# Niobium-doped crystals: substitution energy, distance to the site's neighbours and change in volume per atom

Calculations with PET-OMat-S in UPET supplied the substitution energy, distance to the site's neighbours and change in volume per atom for the 11 niobium-doped crystals listed here.

| crystal | crystal structure | defect | substitution energy (eV) | mean distance to neighbours (Å) | change in volume (%) |
|---|---|---|---|---|---|
| SiO2 | P4_2/mnm | Nb-doped, cell of 24 atoms | 2.900 | 2.0074 | 7.23 |
| Ti2VCN2 | P-3m1 | Nb-doped, cell of 24 atoms | 0.204 | 2.1583 | 2.37 |
| ZrHfTi2O8 | Imm2 | Nb-doped, cell of 36 atoms | 1.236 | 2.0262 | 1.20 |
| CoMoSi | half-Heusler | Nb-doped, cell of 24 atoms | -1.213 | 2.4359 | 0.65 |
| Ti5Al2C3 | R-3m | Nb-doped, cell of 40 atoms | 0.393 | 2.2276 | 0.52 |
| WMo2 | C2/m | Nb-doped, cell of 36 atoms | -0.279 | 2.7655 | 0.39 |
| TiAl | P-3m1 | Nb-doped, cell of 36 atoms | 0.255 | 2.9030 | 0.17 |
| TiTa3C4 | Pmmm | Nb-doped, cell of 32 atoms | 0.239 | 2.2584 | 0.09 |
| Zr3SiO8 | Cmmm | Nb-doped, cell of 24 atoms | 2.872 | 2.0876 | -0.59 |
| ZrV2 | cubic Laves | Nb-doped, cell of 24 atoms | -0.185 | 3.0374 | -0.94 |
| Zr2BC | R-3m | Nb-doped, cell of 28 atoms | 0.071 | 2.3394 | -1.38 |

The substitution energy ranges from -1.213 eV for Nb-doped CoMoSi to 2.900 eV for Nb-doped SiO2. Crystals with a higher substitution energy tend, on the whole, to have a smaller distance to the site's neighbours. The trend fails for Nb-doped TiAl against Nb-doped Zr2BC: Nb-doped TiAl leads in substitution energy (0.255 eV against 0.071 eV), but its distance to the site's neighbours is larger (2.9030 Å against 2.3394 Å). Those 3 crystals that contain oxygen average 2.336 eV in substitution energy, while the remaining ones average -0.064 eV.